**Crystals that contain manganese compared by elastic constant C33, elastic constant C12 and shear modulus**

Given: the elastic constant C33, elastic constant C12 and shear modulus of 7 crystals that contain manganese, as calculated with PET-OMat-S in UPET.

| crystal | structure | C33 (GPa) | C12 (GPa) | shear modulus (GPa) |
|---|---|---|---|---|
| MnCoRu2 | P3m1 | 473 | 160.45 | 145.79 |
| Mn2GaCoN | P4/mmm | 291 | 136.20 | 77.38 |
| MnCoPd3Pt3 | P-4m2 | 228 | 145.30 | 66.19 |
| Mn4CoNi2Pt | P4mm | 197 | 124.14 | 57.87 |
| NbMnC | I-4m2 | 142 | 111.23 | 54.44 |
| YMnGa | P4/nmm | 80 | 37.15 | 30.27 |
| MnNiTe2 | R-3m | 71 | 29.42 | 27.02 |

The shear modulus and the elastic constant C33 put the crystals in one and the same order. The highest shear modulus belongs to MnCoRu2, at 145.79 GPa, and the lowest shear modulus to MnNiTe2, at 27.02 GPa.